Worked example: volume per atom and density of crystals of space group Pmm2

The table below lists the volume per atom and density of 12 crystals of space group Pmm2, all calculated with PET-OMat-S+D3(BJ) in UPET.

| crystal | volume per atom (Å³) | density (g/cm³) |
|---|---|---|
| AlBN2 | 11.78 | 2.3 |
| MgCdI2Br2 | 35.91 | 4.2 |
| AlInAsP | 24.00 | 4.3 |
| Zn3CdS4 | 20.75 | 4.4 |
| Cd4Se3S | 27.77 | 5.4 |
| GaIn3As4 | 27.09 | 5.5 |
| GaIn3SbAs3 | 28.67 | 5.5 |
| Cd4Te3S | 32.04 | 5.6 |
| Mo2SeS3 | 18.02 | 5.6 |
| Cd4Te3Se | 33.11 | 5.7 |
| Ta2NbSbO10 | 12.69 | 6.9 |
| Ta2O5 | 12.61 | 8.3 |

The volume per atom is largest for MgCdI2Br2, at 35.91 Å³, and smallest for AlBN2, at 11.78 Å³. In this table the density and the volume per atom show no clear relation to each other. The density follows directly from two numbers: the mean atomic mass and the volume per atom. Their ratio, with mass in u and volume in Å³, times 1.6605 is the density in g/cm³. Mo2SeS3 (5.6 g/cm³) and Cd4Te3Se (5.7 g/cm³) are close in density, yet they stand well apart in volume per atom, at 18.02 Å³ and 33.11 Å³. Among the crystals that contain cadmium, 5 in number, the volume per atom averages 29.92 Å³. The other crystals average 19.27 Å³. Calculations of this kind do not tell us whether all of these crystals can be made, and some of them exist only on paper.